**Band gaps across crystals that contain fluorine**

For 10 crystals that contain fluorine, I give the band gaps below. These are calculated values, obtained with HSE06@PBE as implemented in GPAW 26.7.0. I used structures that had already been relaxed with LDA. I took the mean atomic mass from the formula, not from the calculations.

```
crystal	structure	mean atomic mass (u)	band gap (eV)
LiF	rock salt	13.0	12.15
CaF2	fluorite	26.0	9.83
KHF2	I4/mcm	19.5	9.80
Sr2CaF6	P-3m1	36.6	9.34
CaClF	half-Heusler	31.5	8.24
CsAsF6	R-3	40.2	8.15
CsGaF4	I-4m2	46.4	8.14
KGaF4	I-4m2	30.8	7.86
CsSbF6	R-3	46.1	7.69
Cs2InTlF6	Fm-3m	69.9	4.90
```

I find the largest band gap for LiF (12.15 eV) and the smallest for Cs2InTlF6 (4.90 eV). Where the mean atomic mass is higher, the band gap is usually smaller. Sr2CaF6 and KGaF4 do not fit the tendency. With 36.6 u against 30.8 u, Sr2CaF6 has the higher mean atomic mass, while its band gap of 9.34 eV is larger than the 7.86 eV of KGaF4. The crystals that contain caesium, 4 in number, average 7.22 eV in band gap, while the rest average 9.54 eV.